**Volume per atom and shear modulus for a set of crystals of space group P-4m2**

What follows is a table of 12 crystals of space group P-4m2 with their volume per atom and shear modulus, each value calculated with SevenNet-l3i5 in SevenNet.

\begin{tabular}{lrr}
\hline
crystal & volume per atom (Å³) & shear modulus (GPa) \\
\hline
Ga4BiSb3 & 30.55 & 16 \\
GaInAs2 & 26.70 & 26 \\
CdCuO2 & 12.27 & 27 \\
AlBP2 & 14.86 & 59 \\
Zn2Co2Ru2SiGe & 12.63 & 24 \\
GaAlP2 & 20.82 & 41 \\
In2SbAs & 33.02 & 16 \\
Nb6InPt & 18.25 & 45 \\
Ga2SbP & 24.94 & 30 \\
Ba3Sr3GaBiO2 & 31.37 & 14 \\
MnFe3CoNi3 & 11.00 & 63 \\
LiIn3P2Te2 & 29.99 & 18 \\
\hline
\end{tabular}

The volume per atom tends to move opposite to the shear modulus, in the sense that crystals whose shear modulus is higher mostly have a smaller volume per atom. Not every pair fits, though. GaAlP2 has a shear modulus of 41 GPa and Zn2Co2Ru2SiGe one of 24 GPa, so GaAlP2 is the one with the higher shear modulus, and still its volume per atom of 20.82 Å³ is larger than the 12.63 Å³ of Zn2Co2Ru2SiGe. Among the crystals that contain antimony, of which there are 3, the mean volume per atom comes to 29.50 Å³. The other crystals have a mean of 19.77 Å³. The volume per atom ranges from 11.00 Å³ for MnFe3CoNi3 up to 33.02 Å³ for In2SbAs.